The table below lists the effective electron mass, effective hole mass, minimum direct gap and density of 7 crystals of three elements, all calculated with LDA in VASP.

```
crystal,structure,electron mass (mₑ),hole mass (mₑ),minimum direct gap (eV),density (g/cm³)
K3NaS2,Fd-3m,0.302,2.5,1.7,2.0
SrAu2S4,I4_1/a,0.973,1.6,1.0,6.8
MoAsBr,R3m,0.424,1.1,0.8,7.2
BiPS4,I-4,0.568,0.6,1.2,4.5
ScGa5N6,P3m1,0.221,0.6,2.2,5.7
ZrSnO3,cubic perovskite,0.241,0.4,1.7,6.2
AlBP2,P-4m2,0.431,0.3,0.6,2.7
```

The largest minimum direct gap in the table belongs to ScGa5N6 (2.2 eV), the smallest to AlBP2 (0.6 eV). The minimum direct gap and the effective electron mass run roughly against each other: a larger minimum direct gap usually comes with a smaller effective electron mass. SrAu2S4 and AlBP2 go against this trend. SrAu2S4 has the larger minimum direct gap of the two (1.0 eV against 0.6 eV), yet its effective electron mass, 0.973 mₑ, is larger than that of AlBP2, 0.431 mₑ. With LDA, calculated volumes usually come out slightly too small, and the densities correspondingly slightly too high.